For 9 mercury-doped crystals, the maximum gap near the Fermi level and substitution energy were calculated with r2SCAN, using VASP. The results are given in the table below.

```
crystal,crystal structure,defect,max. gap near the Fermi level (eV),substitution energy (eV)
ZnAg2SiS4,Pc,"Hg-doped, cell of 32 atoms",1.9,1.62
AlAgS2,I-42d,"Hg-doped, cell of 32 atoms",2.1,3.98
InS,Pnnm,"Hg-doped, cell of 32 atoms",1.4,2.03
AlSb,zinc blende,"Hg-doped, cell of 54 atoms",1.3,1.29
GaAlSb2,I-42d,"Hg-doped, cell of 40 atoms",1.0,1.14
Ga3InSe4,–,"Hg-doped, sheet, cell of 32 atoms",1.5,1.71
BN,zinc blende,"Hg-doped, cell of 54 atoms",3.6,15.26
GaAs,wurtzite,"Hg-doped, cell of 36 atoms",0.7,1.81
AlGaIn2Sb3As,Cm,"Hg-doped, cell of 32 atoms",0.2,1.09
```

The substitution energy ranges from 1.09 eV for Hg-doped AlGaIn2Sb3As to 15.26 eV for Hg-doped BN. The substitution energy and the maximum gap near the Fermi level mostly move in the same direction. A crystal with a higher substitution energy usually also has a larger maximum gap near the Fermi level. Compare Hg-doped InS and Hg-doped ZnAg2SiS4: the substitution energy is higher for Hg-doped InS (2.03 eV as opposed to 1.62 eV), yet the maximum gap near the Fermi level of Hg-doped InS is smaller, at 1.4 eV against 1.9 eV. All defects considered here are neutral. Their energies refer to atoms exchanged with the pure elements.